The transverse speed of sound, shear modulus and bulk modulus of crystals of two elements

This table brings together 13 crystals of two elements and reports their transverse speed of sound, shear modulus and bulk modulus, which we compute with RPBE in GPAW.

| crystal | transverse speed of sound (km/s) | shear modulus (GPa) | bulk modulus (GPa) |
|---|---|---|---|
| InN (rock salt) | 3.34 | 89.98 | 148.76 |
| SiSn (zinc blende) | 2.94 | 36.74 | 51.85 |
| NiSi2 (fluorite) | 3.14 | 45.85 | 137.98 |
| LaP (rock salt) | 2.94 | 42.87 | 68.24 |
| ScN (rock salt) | 6.02 | 151.53 | 190.84 |
| ScRu (CsCl type) | 2.68 | 51.25 | 132.10 |
| HfRu (CsCl type) | 2.65 | 93.55 | 186.46 |
| InAs (rock salt) | 1.96 | 24.84 | 56.54 |
| ScPt (CsCl type) | 1.95 | 41.10 | 128.28 |
| Ge3As4 (P-43m) | 2.34 | 26.93 | 42.59 |
| Si3As4 (P-43m) | 3.04 | 36.96 | 52.62 |
| HfPt (CsCl type) | 1.40 | 32.23 | 168.99 |
| LaBi (rock salt) | 1.80 | 24.74 | 43.92 |

A higher transverse speed of sound usually goes with a higher shear modulus, although the trend is not strict. Compare Si3As4 with HfRu: the transverse speed of sound of Si3As4, 3.04 km/s, exceeds that of HfRu, 2.65 km/s, yet the shear modulus of Si3As4, 36.96 GPa, is lower than the 93.55 GPa of HfRu.